# Crystals that contain nitrogen: volume per atom, density and formation energy

Listed are 16 crystals that contain nitrogen with their volume per atom, density and formation energy, as calculated with PET-OMAD-S in UPET. Mean atomic masses are taken from the formulas, not from the calculations.

| crystal | mean atomic mass (u) | volume per atom (Å³) | density (g/cm³) | formation energy (eV/atom) |
|---|---|---|---|---|
| Al4P3N (Pm-3m) | 26.9 | 14.251 | 3.13 | −0.23 |
| Li3Cu3AsN (Pmmm) | 37.5 | 19.564 | 3.19 | 0.10 |
| Al2SbP2N (I-4m2) | 41.9 | 18.147 | 3.84 | −0.22 |
| Al6GaSbN8 (Pm) | 29.1 | 11.354 | 4.25 | −1.00 |
| AlBAsN (R3m) | 31.7 | 12.357 | 4.26 | −0.61 |
| Mg2SiSnN4 (I-4) | 31.4 | 12.249 | 4.26 | −0.84 |
| KNa3Cu4Mo4N8 (I-4m2) | 42.9 | 14.967 | 4.76 | −0.01 |
| InBN2 (R3) | 38.4 | 12.194 | 5.23 | −0.19 |
| TiN (P6_3/mmc) | 30.9 | 9.534 | 5.39 | −1.68 |
| ScGaN2 (Pmmn) | 35.7 | 10.315 | 5.74 | −1.11 |
| YScIn4N6 (Cm) | 56.4 | 15.635 | 5.99 | −0.57 |
| GaIn3AsN3 (Amm2) | 66.4 | 17.138 | 6.43 | −0.02 |
| In2PN (R-3m) | 68.7 | 16.318 | 6.99 | 0.21 |
| Zr2TiMoN4 (I-4m2) | 47.8 | 10.692 | 7.42 | −1.52 |
| Nb3InN4 (Pm-3m) | 56.2 | 11.034 | 8.46 | −0.66 |
| PtAsN (P2_13) | 94.7 | 13.213 | 11.90 | 0.00 |

Where the formation energy is higher, the volume per atom is mostly larger as well. One exception is PtAsN compared with Al2SbP2N: its formation energy is higher (0.00 eV/atom against −0.22 eV/atom), but its volume per atom is smaller (13.213 Å³ against 18.147 Å³). A further deviation concerns InBN2 and YScIn4N6. Although InBN2 has the higher formation energy (−0.19 eV/atom, compared with −0.57 eV/atom for YScIn4N6), its volume per atom is smaller, at 12.194 Å³ compared with 15.635 Å³ for YScIn4N6. Of the crystals listed, 3 contain phosphorus. Their mean volume per atom is 16.239 Å³, compared with 13.096 Å³ for the others. Of the crystals listed, Li3Cu3AsN has the largest volume per atom (19.564 Å³) and TiN the smallest volume per atom (9.534 Å³).